The table covers 8 crystals of four elements. Each row gives formation energy, net spin moment per atom and mean nearest-neighbour distance as calculated with r2SCAN, using VASP.

```
crystal      structure  formation energy (eV/atom)  net moment per atom (μB)  mean nearest-neighbour distance (Å)
Hf2TiVO8            Cm                       -3.40                       0.1                                1.889
ZnCr4CoO8        F-43m                       -2.19                       1.1                                1.979
HfTi2WO8          Imm2                       -3.11                       0.2                                1.980
HfNb2CrC4          R3m                       -0.62                       0.3                                2.205
Co6Ni2SiGe3         Pm                       -0.16                       0.4                                2.341
CoNi2Pt3Si3      I-4m2                       -0.14                       0.2                                2.395
CoCu2SnSe4       I-42m                       -0.36                       0.4                                2.428
AlNiCu2Ag           Pm                        0.10                       0.1                                2.552
```

I see a tendency for the formation energy to be higher in crystals whose mean nearest-neighbour distance is larger. Compare HfTi2WO8 with ZnCr4CoO8. The mean nearest-neighbour distance is 1.980 Å for HfTi2WO8 and 1.979 Å for ZnCr4CoO8. The formation energy is -3.11 eV/atom and -2.19 eV/atom. So HfTi2WO8 has the larger mean nearest-neighbour distance and yet the lower formation energy.